### Calculated transverse speed of sound and longitudinal speed of sound of crystals that contain chlorine

Calculations with PBEsol in the unnamed plane-wave code were carried out for 10 crystals that contain chlorine. The table gives the resulting transverse speed of sound and longitudinal speed of sound. The mean atomic mass is derived from the formula alone and does not come from the calculations.

| crystal | structure | transverse speed of sound (km/s) | longitudinal speed of sound (km/s) | mean atomic mass (u) |
|---|---|---|---|---|
| Li6BrClO2 | P4/mmm | 3.866 | 6.3 | 18.9 |
| Na3ClF2 | C2/c | 2.554 | 4.3 | 23.7 |
| KNa2Cl3 | Immm | 2.404 | 4.3 | 31.9 |
| NaLiAg2Cl4 | Pmm2 | 1.740 | 3.7 | 48.4 |
| Cs2PtCl5F | I4mm | 1.239 | 2.2 | 73.0 |
| PdPtCl4 | Pc | 0.940 | 1.7 | 73.9 |
| Cs2GePbCl6 | Fm-3m | 1.757 | 3.3 | 75.8 |
| Cs3KI2Cl2 | I4/mmm | 1.275 | 2.4 | 95.3 |
| AgBiPCl | Pmn2_1 | 1.640 | 3.1 | 95.8 |
| Cs6Br3ClO | R-3c | 1.318 | 2.3 | 99.0 |

There is a general tendency for the longitudinal speed of sound to be higher in crystals whose transverse speed of sound is higher. The tendency does not hold for Cs2GePbCl6 and NaLiAg2Cl4. Although the transverse speed of sound of Cs2GePbCl6 is higher (1.757 km/s, compared with 1.740 km/s), its longitudinal speed of sound of 3.3 km/s is lower than the 3.7 km/s of NaLiAg2Cl4. The transverse speed of sound ranges from 0.940 km/s for PdPtCl4 to 3.866 km/s for Li6BrClO2. Averaged over the 4 crystals that contain caesium, the transverse speed of sound is 1.397 km/s. For the others the average is 2.191 km/s.